Listed are 11 crystals that contain scandium and their band gap, volume per atom and density. The calculations used PBE+rVV10L and were carried out in VASP. The mean atomic mass is given for reference. It is derived from the formula, not computed.

```
crystal                 band gap (eV)  volume per atom (Å³)  density (g/cm³)  mean atomic mass (u)
KScHf2O6 (P4/mmm)                 1.8                  13.3              6.7                    54
ScCu2 (I4/mmm)                    0.0                  15.1              6.3                    57
YScInN3 (P3m1)                    1.2                  13.0              6.2                    48
Sc2InN3 (P-3m1)                   1.0                  11.9              5.7                    41
NaSc2AgTe2Se2 (P4/mmm)            0.0                  23.9              5.5                    79
ScGe2SbSe5 (P3m1)                 0.6                  24.3              5.4                    79
Sc3InN4 (Pm-3m)                   0.5                  11.8              5.4                    38
Sc2AlN3 (P-3m1)                   0.4                  10.4              4.2                    26
Sc2AlN3 (I4/mmm)                  0.3                  10.6              4.2                    26
Sc3GaGe (Pm-3m)                   0.0                  25.0              3.7                    55
KMgScN2 (P-4m2)                   1.4                  19.3              2.4                    27
```

Where the volume per atom is larger, the mean atomic mass is mostly higher too. Not every crystal fits. KMgScN2 has the larger volume per atom (19.3 Å³, against 13.0 Å³ for YScInN3) but the lower mean atomic mass (27 u, against 48 u). Taken as a group, the 6 crystals that contain nitrogen have a mean volume per atom of 12.8 Å³. The remaining crystals have a mean of 20.3 Å³. Sc3GaGe has the largest volume per atom in the table, 25.0 Å³. The smallest volume per atom belongs to Sc2AlN3 (P-3m1), at 10.4 Å³.

Whether all of these crystals can be made is not answered by such calculations. Some exist only on paper.